Crystals that contain zinc: mean nearest-neighbour distance, band gap and formation energy

For 8 crystals that contain zinc, we calculated the mean nearest-neighbour distance, band gap and formation energy with r2SCAN in VASP 6.6.1, and the results are collected in the table below. Unlike the other columns, the mean atomic mass is obtained from the formula rather than from the calculations.

| crystal | structure | mean nearest-neighbour distance (Å) | band gap (eV) | mean atomic mass (u) | formation energy (eV/atom) |
|---|---|---|---|---|---|
| Mg3Ti2ZnSi2O12 | P1 | 1.774 | 3.8 | 24.1 | -2.982 |
| ZnSiN2 | R3m | 1.775 | 1.1 | 30.4 | -0.669 |
| YZn2InSi2N6 | P1 | 1.854 | 2.3 | 39.6 | -0.966 |
| HfZn2SiO6 | P2_1/c | 1.867 | 4.0 | 43.3 | -2.607 |
| Zn3Se2S | Imm2 | 2.375 | 2.1 | 64.4 | -0.886 |
| Mg2Zn2Te3Se | Fmm2 | 2.583 | 2.0 | 80.1 | -0.870 |
| ZnSnAs2 | Ama2 | 2.493 | 0.0 | 83.5 | -0.242 |
| La3ZnTl2 | P-3m1 | 3.340 | 0.0 | 148.5 | -0.463 |

The mean nearest-neighbour distance ranges from 1.774 Å for Mg3Ti2ZnSi2O12 to 3.340 Å for La3ZnTl2. Crystals with a larger mean nearest-neighbour distance tend to have a higher mean atomic mass as well. For Mg2Zn2Te3Se and ZnSnAs2, the trend does not hold: the mean nearest-neighbour distance is 2.583 Å for Mg2Zn2Te3Se and 2.493 Å for ZnSnAs2, whereas the mean atomic mass is 80.1 u and 83.5 u, respectively, so the mean atomic mass of Mg2Zn2Te3Se is lower.